Results for crystals that contain sodium: minimum direct gap and effective hole mass

For 10 crystals that contain sodium I calculated the minimum direct gap and effective hole mass with PBEsol, using VASP, and the following table sets out the results. I should add that the structures themselves were relaxed earlier with PBE, not with the method used for these values. Unlike the other values, the mean atomic mass follows from the chemical formula and not from the calculations.

| crystal | structure | mean atomic mass (u) | minimum direct gap (eV) | hole mass (mₑ) |
|---|---|---|---|---|
| Na3AuI4 | R-3m | 96.7 | 1.337 | 0.94 |
| Na3LiI4 | R-3m | 72.9 | 3.535 | 0.83 |
| NaBiO2 | C2/m | 66.0 | 1.582 | 4.79 |
| NaBiO2 | P2_1/m | 66.0 | 1.754 | 2.50 |
| Na3NbSe4 | I-43m | 59.7 | 1.246 | 0.65 |
| Na3AsSe4 | P-42_1c | 57.5 | 0.470 | 0.79 |
| Na3ICl2 | P-3m1 | 44.5 | 2.843 | 0.76 |
| Na2TaAsO6 | R-3 | 39.8 | 2.437 | 2.17 |
| Na3AsS4 | P-42_1c | 34.0 | 1.431 | 1.02 |
| NaZr2HO5 | Cm | 31.8 | 3.201 | 1.65 |

Here minimum direct gap and effective hole mass do not follow each other in any obvious way. The effective hole mass ranges from 0.65 mₑ for Na3NbSe4 up to 4.79 mₑ for NaBiO2 (C2/m).